**The band gap, density, transverse speed of sound and mean nearest-neighbour distance of crystals that contain lithium**

Calculations with PBE, performed in the unnamed code, provide the band gap, density, transverse speed of sound and mean nearest-neighbour distance of 9 crystals that contain lithium, which are shown in the table.

```
crystal            band gap (eV)  density (g/cm³)  transverse speed of sound (km/s)  mean nearest-neighbour distance (Å)
Li2TaAsO6 (R-3)              2.7             6.16                             4.272                                1.894
Li2TaSbO6 (R3)               3.0             6.38                             3.975                                1.981
LiNbO3 (R3c)                 3.5             4.51                             3.500                                1.924
Li2Zn2AsP (P-4m2)            1.0             4.14                             3.308                                2.520
LiCl (rock salt)             6.3             2.06                             3.136                                2.575
SrLiN (P4_2/mmc)             0.3             3.30                             2.924                                2.190
Li4Mg3Bi (Im-3m)             0.0             3.14                             2.452                                2.985
Li4GaBSb2 (R-3m)             0.0             4.23                             2.321                                2.707
Li2Ag2SO (Immm)              1.1             4.35                             1.471                                2.104
```

- Among the crystals in the table, Li2TaAsO6 has the highest transverse speed of sound, at 4.272 km/s, and Li2Ag2SO the lowest, at 1.471 km/s.
- As a rule, though not without exceptions, the crystals whose mean nearest-neighbour distance is larger are those whose transverse speed of sound is lower.
- The comparison of LiCl with Li2Ag2SO runs against this pattern. Although LiCl has a larger mean nearest-neighbour distance (2.575 Å versus 2.104 Å), its transverse speed of sound of 3.136 km/s is higher than that of Li2Ag2SO (1.471 km/s).

It is common for PBE to give slightly larger volumes than measured, and therefore slightly lower densities.